The table below lists the outward shift of the neighbours, defect formation energy and maximum shift of a host atom of 11 point defects in crystals that contain oxygen. All values were calculated with MACE-MPA-0 in MACE 0.3.16.

```
crystal	crystal structure	defect	mean outward shift of neighbours (Å)	defect formation energy (eV)	max. shift of a host atom (Å)
GeSnO4	Pmn2_1	O vacancy (next to 3 Ge), cell of 23 atoms	0.1	4.241	0.12
ZrTiPb2O6	Imm2	Zr-on-Ti antisite, cell of 40 atoms	0.1	-0.523	0.13
TiAlO3	R3c	Ti-on-Al antisite, cell of 40 atoms	0.1	-0.109	0.14
Ba2NaTa3O9	P-3m1	Ba vacancy, cell of 29 atoms	0.0	1.442	0.15
Ga2InCuO4	P-6m2	In-on-Cu antisite, cell of 32 atoms	0.2	0.935	0.17
Rb2Sn2O3	R-3m	Rb vacancy (site 2 of 2), cell of 27 atoms	0.2	1.751	0.20
Al2SiO5	P-1	O vacancy (site 3 of 10), cell of 31 atoms	-0.2	6.286	0.23
Li2CdSiO4	C2/m	Li vacancy, −2.4% biaxial strain in the (001) plane, cell of 23 atoms	0.0	3.225	0.25
ZrHf3O8	P-4m2	Zr vacancy, cell of 47 atoms	0.2	15.562	0.28
ScAl3O6	Cm	Al vacancy (site 2 of 3), cell of 29 atoms	0.2	10.915	0.39
AlGaO3	C2/m	O vacancy (4-fold site), cell of 29 atoms	-0.1	5.163	0.76
```

The largest maximum shift of a host atom in the table belongs to the O vacancy in AlGaO3, with 0.76 Å, and the smallest maximum shift of a host atom to the O vacancy in GeSnO4, with 0.12 Å. In most cases, a higher defect formation energy goes together with a larger maximum shift of a host atom. A comparison of the O vacancy in GeSnO4 with the In-on-Cu antisite in Ga2InCuO4 runs against this tendency: the O vacancy in GeSnO4 has a higher defect formation energy (4.241 eV against 0.935 eV), and yet its maximum shift of a host atom, 0.12 Å, is smaller than the 0.17 Å of the In-on-Cu antisite in Ga2InCuO4. The tendency is broken again by the Zr vacancy in ZrHf3O8 and the O vacancy in AlGaO3. For the Zr vacancy in ZrHf3O8 we find a higher defect formation energy than for the O vacancy in AlGaO3, namely 15.562 eV against 5.163 eV, and yet a maximum shift of a host atom of 0.28 Å, which is smaller than the 0.76 Å found for the O vacancy in AlGaO3. Averaged over the 4 crystals that contain aluminium, the maximum shift of a host atom is 0.38 Å. For the others, the mean is 0.19 Å.

All defects are treated as neutral. Their energies are given for atoms exchanged with the pure elements.